We calculated the minimum direct gaps of 15 crystals of space group P-1 with HSE06@PBE, running the calculations in GPAW. The table gathers the results. Before these calculations, the crystal structures had been relaxed with a different method, r2SCAN. The mean atomic mass in the table is not a result of the calculations. It follows directly from the chemical formula.

```
crystal      minimum direct gap (eV)  mean atomic mass (u)
CsKTl2O2                        2.20                   102
Zn2PHSe5                        2.74                    62
NbBiO4                          4.24                    61
Rb4SiO4                         4.35                    48
Zr7P4O8                         1.64                    47
Li2W2O7                         5.44                    45
NbAsO4                          3.83                    39
Zn2PHS5                         3.37                    36
NaSb3H2O9                       3.67                    36
NbAlO4                          4.86                    31
Zn2PHO5                         5.46                    27
NaAs3H2O9                       4.98                    26
Na5H7Se4O18                     5.65                    21
Al2SiO5                         7.85                    20
ZnH2SO5                         6.55                    20
```

There is a tendency here, though not a strict law. A higher mean atomic mass generally goes with a smaller minimum direct gap. Not every pair follows this rule. Rb4SiO4 has a higher mean atomic mass than Zn2PHS5 (48 u against 36 u), yet its minimum direct gap is larger: 4.35 eV against 3.37 eV. For minimum direct gap, the table runs from 1.64 eV for Zr7P4O8 up to 7.85 eV for Al2SiO5. We cannot tell from these calculations whether all of the crystals can be made. Some of them exist only on paper.